# Lattice parameter a, Drude plasma energy and phonon-limited resistivity at 300 K computed for crystals of space group I4/mcm

Values of lattice parameter a, Drude plasma energy and phonon-limited resistivity at 300 K for 8 crystals of space group I4/mcm follow. They were calculated with PBEsol in the unnamed code.

```
crystal  a (Å)  Drude plasma energy (eV)  resistivity from phonons at 300 K (μΩ cm)
Na2Au     7.28                       5.9                                          4
Al2Cu     5.99                       8.8                                          5
In2Ni     6.34                       6.5                                         10
Zr2Si     6.55                       3.5                                         20
TaSb2     6.69                       4.3                                         35
Ta2Si     6.14                       3.4                                         37
Zr2Ga     6.62                       4.0                                         38
VSb2      6.52                       3.2                                         61
```

The phonon-limited resistivity at 300 K ranges from 4 μΩ cm for Na2Au to 61 μΩ cm for VSb2. In most cases a crystal with a higher phonon-limited resistivity at 300 K has a lower Drude plasma energy. The trend does not hold for Al2Cu and Na2Au. Al2Cu has the higher phonon-limited resistivity at 300 K, 5 μΩ cm against 4 μΩ cm, but its Drude plasma energy is higher, 8.8 eV against 5.9 eV.